Below are calculated values of the volume per atom and minimum direct gap for 11 crystals that contain calcium. The method throughout was PBE+D3(BJ), run in SIESTA. The mean atomic mass given in the table is simply taken from the formula of each crystal.

| crystal | structure | mean atomic mass (u) | volume per atom (Å³) | minimum direct gap (eV) |
|---|---|---|---|---|
| SrCaF4 | R-3m | 34 | 15.09 | 7.06 |
| Ca2MgF6 | Immm | 24 | 12.59 | 6.77 |
| CaF2 | Pmc2_1 | 26 | 14.12 | 6.62 |
| CaCl2 | R-3m | 37 | 26.68 | 5.57 |
| CaCO3 | R-3c | 20 | 12.35 | 4.97 |
| CaBrCl | P2/m | 52 | 29.65 | 4.65 |
| CaSiO3 | R-3c | 23 | 13.71 | 3.76 |
| CaSnBi2O6 | R-3 | 67 | 15.32 | 2.40 |
| CaLi4N2 | I4_1/amd | 14 | 12.65 | 1.60 |
| CaMgAsI | Pmm2 | 67 | 35.95 | 1.45 |
| CaCd2P2 | P-3m1 | 65 | 21.77 | 1.06 |

The volume per atom is largest for CaMgAsI (35.95 Å³) and smallest for CaCO3 (12.35 Å³). By and large, the volume per atom rises with the mean atomic mass. Crystals whose mean atomic mass is higher tend to have a volume per atom that is larger. It does not hold for CaSnBi2O6 against CaBrCl: mean atomic mass 67 u against 52 u, but volume per atom 15.32 Å³ against 29.65 Å³, so the volume per atom of CaSnBi2O6 is smaller.